The table lists 11 films with (100) faces with their density of states near the Fermi level and work function. All values were calculated with r2SCAN in VASP. A prior relaxation with PBEsol provided the crystal structures.

```json
[
  {"crystal": "TiNiSi2(100)", "crystal structure": "Pmn2_1", "film": "5.7 Å", "DOS within 0.2 eV of the Fermi level (states/eV per atom)": 0.682, "work function (eV)": 4.5},
  {"crystal": "HfSi(100)", "crystal structure": "–", "film": "14 Å, Hf at the surface", "DOS within 0.2 eV of the Fermi level (states/eV per atom)": 0.437, "work function (eV)": 2.6},
  {"crystal": "TiAg(100)", "crystal structure": "P4/nmm", "film": "8.6 Å", "DOS within 0.2 eV of the Fermi level (states/eV per atom)": 0.750, "work function (eV)": 3.6},
  {"crystal": "ZrTiSi2(100)", "crystal structure": "Pmn2_1", "film": "5.6 Å", "DOS within 0.2 eV of the Fermi level (states/eV per atom)": 0.463, "work function (eV)": 3.9},
  {"crystal": "ScAu2(100)", "crystal structure": "I4/mmm", "film": "7.0 Å", "DOS within 0.2 eV of the Fermi level (states/eV per atom)": 0.478, "work function (eV)": 3.8},
  {"crystal": "HfH2(100)", "crystal structure": "I4/mmm", "film": "3.5 Å", "DOS within 0.2 eV of the Fermi level (states/eV per atom)": 0.461, "work function (eV)": 3.0},
  {"crystal": "Hf4CdPt(100)", "crystal structure": "C2/m", "film": "5.6 Å", "DOS within 0.2 eV of the Fermi level (states/eV per atom)": 1.916, "work function (eV)": 3.9},
  {"crystal": "NbMo2(100)", "crystal structure": "Fmmm", "film": "7.9 Å", "DOS within 0.2 eV of the Fermi level (states/eV per atom)": 0.941, "work function (eV)": 4.0},
  {"crystal": "Cu2GeSe2S(100)", "crystal structure": "Imm2", "film": "11.7 Å", "DOS within 0.2 eV of the Fermi level (states/eV per atom)": 0.403, "work function (eV)": 5.3},
  {"crystal": "Hf2Cu(100)", "crystal structure": "I4/mmm", "film": "7.8 Å", "DOS within 0.2 eV of the Fermi level (states/eV per atom)": 0.898, "work function (eV)": 3.4},
  {"crystal": "LaRh2B2C(100)", "crystal structure": "I4/mmm", "film": "5.8 Å", "DOS within 0.2 eV of the Fermi level (states/eV per atom)": 0.356, "work function (eV)": 3.9}
]
```

For these crystals, the work function and the density of states near the Fermi level appear to be unrelated. The work function reaches its maximum for Cu2GeSe2S(100) and its minimum for HfSi(100). The two values are 5.3 eV and 2.6 eV. We may divide the table into two groups. The 4 crystals that contain hafnium have a mean work function of 3.2 eV. The others have one of 4.1 eV.